## Calculated band gaps of crystals that contain lead

The table lists the band gaps of 10 crystals that contain lead, calculated with mBJ in VASP 6.6.1. The geometries used here were taken from earlier relaxations with PBEsol. Unlike the other columns, the mean atomic mass was derived from the chemical formula rather than from the calculations.

```
crystal              band gap (eV)  mean atomic mass (u)
SrTi2PbO6 (I4mm)             2.654                  48.7
Ti2SnPb3O9 (P4/mmm)          2.428                  65.3
Zr2TiPb3O9 (P3m1)            3.359                  66.4
HfTi2Pb3O9 (Cmmm)            2.828                  69.3
HfTiPb2O6 (I4/m)             2.910                  73.7
HfSnPb4Sb2O13 (Cm)           2.438                  75.1
WPbO4 (I4_1/a)               3.749                  75.8
Hf2SnPbO6 (P4/mmm)           2.979                  77.9
Pb5TeS4 (I4/m)               0.867                 129.2
HgPbSeS (R3m)                0.422                 129.7
```

The data gave no indication that the band gap and the mean atomic mass were related. The band gap ranged from 0.422 eV for HgPbSeS to 3.749 eV for WPbO4.